# Table of density, formation energy and volume per atom for crystals that contain niobium

For this report I calculated the density, formation energy and volume per atom of 10 crystals that contain niobium with PBE, using VASP, and the results are collected in the table. I added the mean atomic mass for comparison. It is taken from the formula and is not an output of the calculations.

<table>
<tr><th>crystal</th><th>density (g/cm³)</th><th>formation energy (eV/atom)</th><th>mean atomic mass (u)</th><th>volume per atom (Å³)</th></tr>
<tr><td>Ca3NbBiO7 (I4mm)</td><td>4.3</td><td>−2.321</td><td>44.5</td><td>17.3</td></tr>
<tr><td>NaLiNbPS6 (R3)</td><td>2.3</td><td>−0.639</td><td>34.6</td><td>24.5</td></tr>
<tr><td>TaNbC2 (Pmmn)</td><td>11.0</td><td>−0.633</td><td>74.5</td><td>11.3</td></tr>
<tr><td>TaNbO5 (I4mm)</td><td>4.4</td><td>−2.675</td><td>50.6</td><td>19.2</td></tr>
<tr><td>TaNb5N6 (P-6m2)</td><td>9.4</td><td>−1.138</td><td>60.8</td><td>10.7</td></tr>
<tr><td>TaNbGaCo3 (P-6m2)</td><td>10.9</td><td>−0.270</td><td>86.7</td><td>13.2</td></tr>
<tr><td>Li2TaNbO6 (Amm2)</td><td>4.4</td><td>−2.547</td><td>38.4</td><td>14.4</td></tr>
<tr><td>Ti2NbB6 (R-3m)</td><td>5.3</td><td>−0.953</td><td>28.2</td><td>8.9</td></tr>
<tr><td>ZrNb2Mo3N6 (P3m1)</td><td>8.4</td><td>−0.662</td><td>54.1</td><td>10.7</td></tr>
<tr><td>LaNbO4 (P2_1/c)</td><td>5.7</td><td>−3.072</td><td>49.3</td><td>14.4</td></tr>
</table>

I found the largest volume per atom for NaLiNbPS6, at 24.5 Å³, while the smallest belongs to Ti2NbB6, at 8.9 Å³. Crystals with a larger volume per atom mostly have a lower density, though this is a tendency and not a strict rule. I noticed at least one case that does not fit. With 13.2 Å³, the volume per atom of TaNbGaCo3 is larger than the 8.9 Å³ of Ti2NbB6, but the density of TaNbGaCo3 is higher, at 10.9 g/cm³ against 5.3 g/cm³. Although TaNbGaCo3 has the larger volume per atom, it is denser than Ti2NbB6 because its atoms are heavier on average, 86.7 u against 28.2 u. Since density is the mean atomic mass over the volume per atom, this fully explains the difference.